# Table of effective electron mass and minimum direct gap for crystals that contain indium

I calculated the effective electron mass and minimum direct gap of 13 crystals that contain indium with LAK, using VASP 6.6.1, and collected the results in the following table. For the geometry, structures that had previously been relaxed with r2SCAN were used. The column with the mean atomic mass was added from the formulas and was not an output of the calculations.

```
crystal,structure,mean atomic mass (u),electron mass (mₑ),minimum direct gap (eV)
In8As5P3,P2,86.6,0.062,0.903
Sc2In2N3F3,C2,41.9,0.412,2.546
GaInP2,Pmn2_1,61.6,0.133,2.001
AlGaIn4N6,Cm,53.3,0.133,1.144
In2CoAg3O6,C2/m,59.0,0.422,1.694
ScAlIn2N4,I-4,44.7,0.336,2.586
Al2Ga3InN6,Pm,38.5,0.225,2.253
Al2GaIn5N8,Cm,50.6,0.153,1.245
Sc5InN6,Cmmm,35.3,0.331,1.134
Al5InP6,P3m1,36.3,0.375,2.523
CaIn2O4,spinel,47.7,0.314,2.792
Sc3AlInN5,R3m,34.7,0.523,2.276
Sc4InN5,R-3m,36.5,0.441,2.005
```

When the crystals were compared, those with a higher mean atomic mass mostly had a smaller effective electron mass. The trend was broken by In2CoAg3O6 and Al2Ga3InN6: although the mean atomic mass of In2CoAg3O6 (59.0 u) was higher than that of Al2Ga3InN6 (38.5 u), its effective electron mass (0.422 mₑ) was larger than that of Al2Ga3InN6 (0.225 mₑ).

For Sc5InN6 and Sc3AlInN5, the mean atomic mass was nearly equal, 35.3 u against 34.7 u, yet the effective electron mass differed clearly, 0.331 mₑ against 0.523 mₑ. Averaged over the 4 crystals that contain gallium, the effective electron mass was 0.161 mₑ. For the other crystals it was 0.357 mₑ. At the top end, the effective electron mass of Sc3AlInN5 was 0.523 mₑ. At the bottom end was In8As5P3, with an effective electron mass of 0.062 mₑ.